**Surface energy and minimum direct gap of films with (11-20) faces**

Below you'll find 10 films with (11-20) faces with their surface energy and minimum direct gap. These are calculated values. The method was r2SCAN, run in GPAW.

```
crystal,crystal structure,film,surface energy (J/m²),minimum direct gap (eV)
MgCd2Te2Se(11-20),P3m1,6.7 Å,0.340,2.246
GeSnTeSe(11-20),R3m,8.4 Å,0.241,1.124
Sn3TeSeS(11-20),P3m1,6.4 Å,0.321,0.826
BaCd2P2(11-20),P-3m1,8.9 Å,0.665,1.067
AlInAs2(11-20),P3m1,4.1 Å,0.523,2.289
Ga2AsP(11-20),R3m,4.0 Å,0.623,2.277
KAsF6(11-20),R-3,3.7 Å,0.117,6.844
HgCdTe2(11-20),R3m,7.0 Å,0.234,1.372
MgCdS2(11-20),P3m1,6.1 Å,0.559,3.030
MgSe(11-20),wurtzite,6.3 Å,0.534,3.405
```

The largest minimum direct gap belongs to KAsF6(11-20), with 6.844 eV. The smallest belongs to Sn3TeSeS(11-20), with 0.826 eV. In this set, the surface energy doesn't follow the minimum direct gap in any clear direction. 3 crystals in the table contain arsenic. Their mean minimum direct gap is 3.803 eV, against 1.867 eV for the others.